Table of band gap, formation energy and density, crystals of space group P4/mmm that contain oxygen

Below, 10 crystals of space group P4/mmm that contain oxygen with their band gap, formation energy and density, each value calculated at the LAK level in VASP 6.6.1.

| crystal | band gap (eV) | formation energy (eV/atom) | density (g/cm³) |
|---|---|---|---|
| AlPb2BiO6 | 0.00 | -1.62 | 9.28 |
| HfPbSO2 | 2.10 | -2.33 | 8.43 |
| HfTiPb2O6 | 2.19 | -2.78 | 9.11 |
| LaAl2BiO6 | 3.56 | -2.95 | 7.55 |
| K2TaNbO6 | 2.06 | -2.96 | 5.74 |
| BaTi2PbO6 | 2.34 | -3.05 | 6.93 |
| NaLaTi2O6 | 2.56 | -3.41 | 4.90 |
| NaLaZr2O6 | 3.81 | -3.51 | 5.14 |
| LaYAl2O6 | 3.77 | -3.60 | 5.91 |
| NaLaHf2O6 | 4.35 | -3.63 | 7.41 |

In most cases, the crystal with the higher density also has the higher formation energy. Compare NaLaHf2O6 with K2TaNbO6: density 7.41 g/cm³ against 5.74 g/cm³, so NaLaHf2O6 has the higher density. Its formation energy, -3.63 eV/atom, is still lower than the -2.96 eV/atom of K2TaNbO6. Mean density: 8.44 g/cm³ for the 4 crystals that contain lead, 6.11 g/cm³ for the remaining ones.